The lattice parameter b, volume per atom and band gap of 7 crystals of space group P2/m that contain sulfur were calculated with optB88-vdW by means of SIESTA. The values are reported in the table below.

```
crystal	b (Å)	volume per atom (Å³)	band gap (eV)
ZnGaS2Cl	3.55	21.0	0.7
GaCdS2Cl	3.57	23.6	0.6
HfSeS	3.70	23.8	0.5
Pb4TeSeS2	4.40	30.1	0.4
ZrSeS	3.73	24.2	0.3
Zr2HfTaS8	3.59	21.8	0.0
TiSeS	3.48	20.8	0.0
```

The volume per atom and the lattice parameter b are broadly related in the same sense, a larger volume per atom usually going with a larger lattice parameter b. An exception is provided by GaCdS2Cl and Zr2HfTaS8. The volume per atom is larger for GaCdS2Cl, at 23.6 Å³ compared with 21.8 Å³, yet the lattice parameter b of GaCdS2Cl is smaller, at 3.57 Å compared with 3.59 Å. Of all entries, the lattice parameter b of Pb4TeSeS2 is the largest, with 4.40 Å. The lattice parameter b of TiSeS is the smallest, with 3.48 Å. When one element is exchanged for its heavier homologue down the group, as in TiSeS 3.48 Å, ZrSeS 3.73 Å, HfSeS 3.70 Å, the lattice parameter b does not change in a single direction.